**The isotopically pure lattice thermal conductivity at 300 K and static permittivity of crystals that contain strontium**

The table below lists the calculated isotopically pure lattice thermal conductivity at 300 K and static permittivity of 8 crystals that contain strontium, obtained with PBEsol in VASP.

```
crystal   structure  lattice thermal conductivity at 300 K, single isotopes (W/(m K))  static relative permittivity
Sr2CaTe3      P-3m1                                                               5.9                          11.9
Sr6ZrO8       Fm-3m                                                               4.6                          14.8
SrCa3O4       Pm-3m                                                               9.9                          20.7
SrO       rock salt                                                              12.3                          19.2
SrMg2Sb2      P-3m1                                                               6.5                          15.8
SrCl2      fluorite                                                               2.8                           7.8
SrBr2      fluorite                                                               1.6                           8.4
Sr2TiO4      I4/mmm                                                               5.5                          59.3
```

There is a general trend for the isotopically pure lattice thermal conductivity at 300 K to be higher where the static permittivity is higher. Sr2TiO4 does not fit this tendency: its static permittivity is higher than that of SrO (59.3 against 19.2), yet its isotopically pure lattice thermal conductivity at 300 K is lower (5.5 W/(m K) against 12.3 W/(m K)). Taken as a group, the 4 crystals that contain oxygen show a mean static permittivity of 28.5. For the remaining crystals the mean is 11.0.